## Poisson's ratio, maximum zone-centre phonon frequency without LO shift and bulk modulus of crystals of space group I4/mmm

Listed here are 12 crystals of space group I4/mmm with their Poisson's ratio, maximum zone-centre phonon frequency without LO shift and bulk modulus, all calculated at the SevenNet-0 level using SevenNet.

\begin{tabular}{lrrr}
\hline
crystal & Poisson's ratio & max. phonon at Γ, no LO shift (cm⁻¹) & bulk modulus (GPa) \\
\hline
Zr3Hf2N5 & 0.34 & 439.6 & 270.88 \\
Ta2Mo3 & 0.42 & 173.1 & 234.04 \\
Hf2TiC2O & 0.27 & 594.5 & 232.31 \\
Zr4TiC2N3 & 0.27 & 590.8 & 228.13 \\
CoNi8 & 0.34 & 284.2 & 223.34 \\
MgPd2Pt5 & 0.39 & 229.0 & 184.63 \\
InCo2Ni & 0.41 & 220.1 & 148.78 \\
MnNi2Pd & 0.39 & 224.5 & 135.33 \\
La2Cu2PbO6 & 0.37 & 546.0 & 128.26 \\
Cu4Ag5 & 0.39 & 183.6 & 102.48 \\
Ce2AsO2 & 0.33 & 417.7 & 82.37 \\
K2CaH4 & 0.23 & 1355.7 & 20.26 \\
\hline
\end{tabular}

K2CaH4 has the highest maximum zone-centre phonon frequency without LO shift in the table (1355.7 cm⁻¹), and Ta2Mo3 the lowest maximum zone-centre phonon frequency without LO shift (173.1 cm⁻¹). Crystals with a higher maximum zone-centre phonon frequency without LO shift tend to have a lower Poisson's ratio. The tendency does not hold for La2Cu2PbO6 against Ce2AsO2: the maximum zone-centre phonon frequency without LO shift is higher for La2Cu2PbO6 (546.0 cm⁻¹ against 417.7 cm⁻¹), whereas its Poisson's ratio is higher (0.37 against 0.33).